The gap between filled and empty levels, distance to the site's neighbours and maximum atomic spin moment of point defects in crystals that contain silicon, as calculated

Here are 8 point defects in crystals that contain silicon with their gap between filled and empty levels, distance to the site's neighbours and maximum atomic spin moment, calculated with LDA using VASP.

| crystal | crystal structure | defect | gap between filled and empty levels (eV) | mean distance to neighbours (Å) | max. spin moment of an atom (μB) |
|---|---|---|---|---|---|
| Si3N4 | I-43d | Ga-doped, cell of 28 atoms | 0.00 | 1.8874 | 0.1 |
| Si3Ge3N8 | C2 | Ga-doped, cell of 28 atoms | 0.00 | 1.8765 | 0.1 |
| MgZnSi2O6 | R3 | In-doped, cell of 40 atoms | 0.00 | 2.0947 | 0.1 |
| Si2N2O | Cmc2_1 | F-doped, cell of 30 atoms | 0.00 | 1.8590 | 0.1 |
| Hf2SiSnO8 | I-4m2 | Bi-doped, cell of 48 atoms | 0.24 | 2.0461 | 0.2 |
| SnSiO4 | Pc | B-doped, cell of 24 atoms | 0.82 | 1.4702 | 0.4 |
| Si2CO6 | C2 | 4.17% N | 0.66 | 1.3928 | 0.5 |
| SiO2 | P4_2/mnm | Nb-doped, cell of 24 atoms | 0.46 | 1.9656 | 0.7 |

A mean maximum atomic spin moment of 0.1 μB holds for the 3 crystals that contain nitrogen, compared with 0.4 μB for the others. Crystals with a larger maximum atomic spin moment mostly have a larger gap between filled and empty levels as well, though not in every case. Against this, Nb-doped SiO2 has a larger maximum atomic spin moment than B-doped SnSiO4 (0.7 μB against 0.4 μB), while its gap between filled and empty levels is smaller: 0.46 eV against 0.82 eV.